### Table of effective hole mass and effective electron mass for sheets that contain sulfur

Calculated data: effective hole mass and effective electron mass of 12 sheets that contain sulfur. Method: GLLB-SC. Program: GPAW. The calculations use structures relaxed beforehand with PBE.

```
crystal      hole mass (mₑ)  electron mass (mₑ)
ZrSeS                   0.2                0.43
HfSeS                   0.3                0.43
GePb3TeSe2S             0.3                0.16
ZrS2                    0.3                0.54
Bi2Te2S                 0.4                0.12
Mg2SiSe6S               0.6                0.41
GeSeS                   0.6                0.28
Mg2SnSe6S               0.7                0.62
BiSbS3                  0.8                0.21
GaS                     1.0                0.37
BiSb3S6                 1.6                0.24
Mo2Te2SeS               2.1                0.64
```

In this table, effective electron mass and effective hole mass show no clear relation.